Band gap on the k-point mesh and lattice parameter a of crystals of space group Imma that contain oxygen

Using VASP, the band gap on the k-point mesh and lattice parameter a of the 10 crystals of space group Imma that contain oxygen collected in this table were computed with PBE+U. A gap below 0.1 eV counts as zero.

```
crystal    gap on the k-point mesh (eV)  a (Å)
Ba2CrAlO5                           2.4   5.78
MgGaCoO4                            2.2   5.86
VCrCoO4                             1.5   6.00
VZn2O4                              1.8   6.02
LiVSnO4                             2.0   6.04
LiZrVO4                             1.5   6.05
MnInFeO4                            1.6   6.20
VTl2NiO4                            0.0   6.50
YMn2BiO7                            0.4   7.14
Tb2MnSbO7                           0.3   7.15
```

- Crystals with a larger lattice parameter a tend to have a smaller band gap on the k-point mesh.
- Compared with VCrCoO4, LiVSnO4 has a larger lattice parameter a (6.04 Å vs. 6.00 Å) and still a larger band gap on the k-point mesh (2.0 eV vs. 1.5 eV), contrary to the trend.
- The smallest lattice parameter a is found for Ba2CrAlO5 (5.78 Å), the largest lattice parameter a for Tb2MnSbO7 (7.15 Å).
- Splitting the table into the 3 crystals that contain manganese and the rest gives mean values of lattice parameter a of 6.83 Å and 6.04 Å, respectively.